## The calculated band gap and effective hole mass of a set of crystals of space group R-3m

The table brings together 6 crystals of space group R-3m and their band gap and effective hole mass, every figure the result of a calculation with r2SCAN, run in GPAW. Each structure had first been relaxed with PBEsol, a separate method from that used for the calculations themselves.

| crystal | band gap (eV) | hole mass (mₑ) |
|---|---|---|
| NaN3 | 4.45 | 2.2 |
| B6Sb | 2.29 | 0.5 |
| CsYTe2 | 1.53 | 0.4 |
| B | 1.49 | 0.3 |
| Na4HgP2 | 1.23 | 0.8 |
| YTlTe2 | 0.60 | 0.2 |

For band gap, NaN3 sits at the upper end of the table with 4.45 eV and YTlTe2 at the lower end with 0.60 eV. The band gap and the effective hole mass move together for most of these crystals, a larger band gap generally coming with a larger effective hole mass. One pair that breaks the pattern is CsYTe2 and Na4HgP2. Although CsYTe2 has a larger band gap (1.53 eV, compared with 1.23 eV for Na4HgP2), its effective hole mass is smaller (0.4 mₑ, compared with 0.8 mₑ).